**Longitudinal speed of sound and elastic constant C11 of crystals of space group I-4m2 that contain phosphorus**

Listed here are 11 crystals of space group I-4m2 that contain phosphorus with their longitudinal speed of sound and elastic constant C11, calculated at the PET-OMat-S+D3(BJ) level using UPET.

| crystal | longitudinal speed of sound (km/s) | C11 (GPa) |
|---|---|---|
| Cs5SrCaP3 | 3.0 | 34 |
| AlIn2As2P | 4.7 | 111 |
| Al6GaP7 | 7.6 | 160 |
| In2BAs2P | 4.7 | 118 |
| Al2GaP2N | 7.4 | 210 |
| Al5Sb2P3 | 5.9 | 127 |
| GaIn2As2P | 4.4 | 106 |
| Al5As2P3 | 6.9 | 150 |
| Al2GaAsP2 | 6.4 | 150 |
| GaIn2P3 | 5.0 | 124 |
| Al2InAs2P | 5.3 | 126 |

Crystals with a higher longitudinal speed of sound mostly have a higher elastic constant C11 as well. The tendency does not hold for Al6GaP7 and Al2GaP2N. The longitudinal speed of sound is 7.6 km/s for Al6GaP7 and 7.4 km/s for Al2GaP2N, so it is higher for Al6GaP7, whereas the elastic constant C11 of Al6GaP7 (160 GPa) is lower than that of Al2GaP2N (210 GPa).

Al2GaP2N has the highest elastic constant C11 in the table, at 210 GPa, while Cs5SrCaP3 has the lowest, at 34 GPa. Taking the 7 crystals that contain aluminium as a group, I obtain a mean elastic constant C11 of 148 GPa, against 96 GPa for all other entries.